We collect here the distance to the site's neighbours and density of states near the Fermi level of 8 point defects in crystals that contain niobium. PBEsol calculations in Quantum ESPRESSO provide every value.

```
crystal    crystal structure                      defect  mean distance to neighbours (Å)  DOS within 0.4 eV of the Fermi level (states/eV per atom)
Nb3Ga                  Pm-3n                      25% Cd                           2.9474                                                        1.2
NbCr2            cubic Laves  Zr-doped, cell of 24 atoms                           2.9037                                                        1.1
Ta3Nb3CN5               P4mm                      20% Se                           2.7037                                                        0.4
Nb2AsP                    Cm                    5.56% Hf                           2.6056                                                        0.3
Nb4CoP                P4/mcc   B-doped, cell of 24 atoms                           2.5090                                                        0.9
NbSeS                      –              8.33% P, sheet                           2.4603                                                        0.7
NbC                rock salt                    12.5% Si                           2.4270                                                        0.3
Sr2TiNbO6             P4/mmm                     8.33% N                           1.9407                                                        0.1
```

The density of states near the Fermi level and the distance to the site's neighbours mostly rise together in this table. B-doped Nb4CoP and Ta3Nb3CN5 with 20% Se run against this trend: B-doped Nb4CoP has the higher density of states near the Fermi level (0.9 states/eV per atom against 0.4 states/eV per atom), yet its distance to the site's neighbours is smaller, 2.5090 Å against 2.7037 Å. A further exception involves NbSeS with 8.33% P and Nb2AsP with 5.56% Hf. The density of states near the Fermi level of NbSeS with 8.33% P is higher than that of Nb2AsP with 5.56% Hf (0.7 states/eV per atom versus 0.3 states/eV per atom), but the distance to the site's neighbours of NbSeS with 8.33% P, at 2.4603 Å, is smaller than the 2.6056 Å of Nb2AsP with 5.56% Hf. Of all entries, Nb3Ga with 25% Cd shows the highest density of states near the Fermi level (1.2 states/eV per atom), while Sr2TiNbO6 with 8.33% N shows the lowest (0.1 states/eV per atom).